Table of calculated volume per atom, lattice parameter c and minimum direct gap: crystals of space group R-3 that contain oxygen

The table lists the volume per atom, lattice parameter c and minimum direct gap of 14 crystals of space group R-3 that contain oxygen, calculated with AM05 in SIESTA 5.4.2. The calculations do not produce the mean atomic mass. It comes directly from the chemical formula.

```
crystal    mean atomic mass (u)  volume per atom (Å³)    c (Å)  minimum direct gap (eV)
AlCoO3                       27                  8.54  12.8399                    1.021
Li2TaSbO6                    41                 10.77  13.7822                    3.084
YAlO3                        33                 11.28  14.3231                    4.820
LiTaO3                       47                 11.29  14.3621                    4.501
Lu2CdSiO6                    59                 11.58  13.0244                    3.590
CdGeO3                       47                 11.61  14.9814                    1.577
Li2NbBiO6                    41                 11.62  14.5075                    1.323
CdTiO3                       42                 11.85  14.8516                    3.101
TaAg2SbO6                    61                 12.09  13.6981                    1.402
La2CdSiO6                    51                 12.33  13.2283                    4.059
CdSnO3                       56                 13.23  14.9866                    0.985
CaSnO3                       41                 13.68  15.3080                    3.092
BaSnO3                       61                 16.48  17.2248                    2.869
La2O3                        65                 18.68  16.6599                    3.929
```

Where the lattice parameter c is larger, the volume per atom is mostly larger too. Counter to this tendency, the volume per atom of LiTaO3 (11.29 Å³) is smaller than that of La2CdSiO6 (12.33 Å³), even though the lattice parameter c of LiTaO3 is larger (14.3621 Å vs 13.2283 Å). Li2TaSbO6 and Lu2CdSiO6 also depart from the tendency: Li2TaSbO6 has the larger lattice parameter c (13.7822 Å against 13.0244 Å), yet its volume per atom is smaller (10.77 Å³ against 11.58 Å³). The lattice parameter c ranges from 12.8399 Å for AlCoO3 to 17.2248 Å for BaSnO3. Averaged over the 3 crystals that contain tin, the lattice parameter c is 15.8398 Å, compared with 14.2053 Å for the rest.

Calculations of this kind do not show whether all of these crystals can be made, and some of them exist only on paper.